### How crystals that contain ruthenium compare in mean nearest-neighbour distance and maximum atomic spin moment

The mean nearest-neighbour distance and maximum atomic spin moment shown for these 17 crystals that contain ruthenium are calculated values, obtained with PBE in VASP.

```
crystal              mean nearest-neighbour distance (Å)  max. spin moment of an atom (μB)
FeRuPb2O6 (Fm-3m)                                  2.137                             3.825
MnPdPtRu (Pmmm)                                    2.718                             3.315
MnRu2Si (Heusler)                                  2.556                             2.891
LiLa2RuO6 (P2_1/c)                                 2.072                             1.910
Co8RhRu (P3m1)                                     2.491                             1.740
AlInCo4Ru2 (R-3m)                                  2.499                             1.542
Sr3HfRuO7 (I4mm)                                   2.160                             1.470
CoRu2W (P-6m2)                                     2.611                             1.359
Al2CuPtRu2 (P4mm)                                  2.576                             1.204
Ni9PtRu2 (P4/mmm)                                  2.536                             1.137
NaLaRu2O6 (Fm-3m)                                  2.124                             1.097
Al2CoNiRu2 (Cmmm)                                  2.498                             0.811
PdRuOs4 (Cmme)                                     2.664                             0.644
Ta2IrRuO8 (Cmmm)                                   2.015                             0.598
La3Al2RuO9 (P4/mmm)                                2.073                             0.579
IrRu (CsCl type)                                   2.674                             0.578
Co3RuSi4 (R3)                                      2.324                             0.292
```

As far as this table goes, maximum atomic spin moment and mean nearest-neighbour distance appear unrelated. Ta2IrRuO8 has the smallest mean nearest-neighbour distance in the set, 2.015 Å, while that of MnPdPtRu is the largest, at 2.718 Å. Similar maximum atomic spin moments, 0.579 μB for La3Al2RuO9 and 0.578 μB for IrRu, go here with clearly different mean nearest-neighbour distances, 2.073 Å and 2.674 Å.